## Calculated band gap, mean nearest-neighbour distance and lattice parameter c for crystals of space group I-4 that contain sulfur

What this table holds is the band gap, mean nearest-neighbour distance and lattice parameter c of 13 crystals of space group I-4 that contain sulfur. None of it is measured: every value comes from LDA calculations run in SIESTA.

```
crystal     band gap (eV)  mean nearest-neighbour distance (Å)  c (Å)
LiCdPS4             2.571                                 2.17   9.10
LiZnPS4             2.391                                 2.14   8.86
CuAu2PS4            0.507                                 2.21  10.10
LiGeBS4             2.276                                 2.04   8.65
Li2CuPS4            2.027                                 2.17   9.65
Al2CuAgS4           1.954                                 2.29  10.47
ZnAlCdAgS4          1.670                                 2.32  10.69
AlGaCu2S4           1.517                                 2.26  10.43
In2AgAuS4           0.000                                 2.47  11.33
ZnAg2GeS4           0.843                                 2.32  10.49
CuAg2PS4            1.206                                 2.20  10.00
Cu2ZnSnS4           0.267                                 2.28  10.69
In2CuAgS4           0.249                                 2.34  11.26
```

If you run down the column, In2AgAuS4 has the largest lattice parameter c at 11.33 Å, and LiGeBS4 has the smallest at 8.65 Å. Looking across the table, a larger mean nearest-neighbour distance tends to come with a larger lattice parameter c. Compare ZnAg2GeS4 with Cu2ZnSnS4. The mean nearest-neighbour distance is larger for ZnAg2GeS4 (2.32 Å against 2.28 Å), but the lattice parameter c of ZnAg2GeS4 is smaller (10.49 Å against 10.69 Å). The mean lattice parameter c is 9.06 Å for the 4 crystals that contain lithium and 10.61 Å for all the rest. Whether all of these crystals can be made is not something this kind of calculation shows, and some of them exist only on paper.